Calculated Young's modulus, Debye temperature and lattice parameter a for crystals with the antifluorite structure

The table lists 8 crystals with the antifluorite structure with their Young's modulus, Debye temperature and lattice parameter a, calculated with MACE-MPA-0 in MACE.

| crystal | Young's modulus (GPa) | elastic Debye temperature (K) | a (Å) |
|---|---|---|---|
| Al2Co | 120.5 | 447 | 5.6232 |
| Al2Ru | 87.8 | 328 | 5.8746 |
| Al2Ir | 119.7 | 306 | 5.8888 |
| Li2Te | 49.0 | 285 | 6.5154 |
| Mg2Sn | 56.4 | 278 | 6.7744 |
| Rh2Bi | 59.6 | 168 | 6.1963 |
| Ga2Au | 38.6 | 151 | 6.2052 |
| Zn2Pt | 38.5 | 149 | 5.9632 |

- The Debye temperature and the Young's modulus tend to rise together: a higher Debye temperature usually means a higher Young's modulus.
- The tendency does not hold for Li2Te and Rh2Bi. Although Li2Te has the higher Debye temperature, 285 K compared with 168 K, its Young's modulus of 49.0 GPa is lower than the 59.6 GPa of Rh2Bi.
- A mean Young's modulus of 109.3 GPa holds for the 3 crystals that contain aluminium, against 48.4 GPa for the rest.
- Al2Co has the highest Young's modulus in the table, 120.5 GPa, and Zn2Pt the lowest, 38.5 GPa.